Minimum optical phonon frequency, density, maximum zone-centre phonon frequency without LO shift and lattice parameter a for a set of crystals of space group P2_13

The table lists the minimum optical phonon frequency, density, maximum zone-centre phonon frequency without LO shift and lattice parameter a of 13 crystals of space group P2_13. All values were calculated with PBEsol in the unnamed plane-wave code.

```
crystal	min. optical phonon at Γ (cm⁻¹)	density (g/cm³)	max. phonon at Γ, no LO shift (cm⁻¹)	a (Å)
FeSi	215.62	6.53	478.96	4.40
RuSi	163.46	8.32	445.14	4.69
ZrSeO	131.49	6.35	527.94	5.80
OsSi	120.40	13.59	474.59	4.74
HfSO	103.98	8.36	595.78	5.65
OsGe	94.92	15.00	310.09	4.88
MoSeO	89.40	7.37	462.70	5.56
SnSeO	87.42	6.91	452.63	5.90
PtSbAs	83.15	10.79	239.10	6.22
PbSeO	51.94	8.66	407.60	6.14
AuSnSb	45.27	9.94	163.05	6.64
GeSeO	41.41	6.33	413.88	5.60
OsPb	36.97	17.63	177.03	5.31
```

HfSO has the highest maximum zone-centre phonon frequency without LO shift in the table, 595.78 cm⁻¹. AuSnSb has the lowest maximum zone-centre phonon frequency without LO shift, 163.05 cm⁻¹. Crystals with a higher minimum optical phonon frequency mostly have a higher maximum zone-centre phonon frequency without LO shift as well. There are exceptions. RuSi is an exception. Its minimum optical phonon frequency is higher than that of HfSO (163.46 cm⁻¹ against 103.98 cm⁻¹). Yet its maximum zone-centre phonon frequency without LO shift is lower: 445.14 cm⁻¹ against 595.78 cm⁻¹. Series with one element going down a group: GeSeO 413.88 cm⁻¹, SnSeO 452.63 cm⁻¹, PbSeO 407.60 cm⁻¹. The maximum zone-centre phonon frequency without LO shift neither rises nor falls all the way. Of the crystals listed, 6 contain oxygen. On average their maximum zone-centre phonon frequency without LO shift is 476.75 cm⁻¹. The other crystals average 326.85 cm⁻¹.